The table gives calculated values of the maximum gap near the Fermi level and defect formation energy for 9 point defects in crystals that contain selenium. The calculations were done in Quantum ESPRESSO 7.5 with PBEsol.

```
crystal     crystal structure                                                                 defect  max. gap near the Fermi level (eV)  defect formation energy (eV)
Zn2TeSe                   R3m                                           Se vacancy, cell of 27 atoms                               1.099                         3.271
GaCu2BSe4                 I-4                                      Se interstitial, cell of 33 atoms                               0.699                         2.454
La2SeO2                  C2/m  La vacancy, +1% biaxial strain in the (10-10) plane, cell of 29 atoms                               2.740                        10.440
WSe2                        –                                    Se vacancy, sheet, cell of 35 atoms                               1.213                         1.936
Mg4TeSe3                   Cm                             Mg vacancy (site 2 of 4), cell of 31 atoms                               0.959                         3.841
Zn5Se2S3                  R3m                             Zn vacancy (site 4 of 5), cell of 29 atoms                               1.556                         3.787
Mg6SeS5                  P3m1                                      Mg interstitial, cell of 37 atoms                               2.092                         2.600
Zn4CdTe4Se                R3m                             Te vacancy (site 2 of 4), cell of 29 atoms                               0.822                         1.650
Te5Se7                     P1                             Te vacancy (site 2 of 5), cell of 35 atoms                               0.217                         0.750
```

The maximum gap near the Fermi level and the defect formation energy seem to follow each other: in most cases, a crystal with a larger maximum gap near the Fermi level also has a higher defect formation energy. The Mg interstitial in Mg6SeS5 and the Mg vacancy in Mg4TeSe3 go against this tendency. The Mg interstitial in Mg6SeS5 has the larger maximum gap near the Fermi level of the two (2.092 eV against 0.959 eV), but its defect formation energy (2.600 eV) is lower than that of the Mg vacancy in Mg4TeSe3 (3.841 eV). Among these crystals, the maximum gap near the Fermi level is largest for the La vacancy in La2SeO2 (2.740 eV) and smallest for the Te vacancy in Te5Se7 (0.217 eV). For the crystals that contain tellurium, 4 in total, the mean maximum gap near the Fermi level is 0.774 eV. For the rest it is 1.660 eV.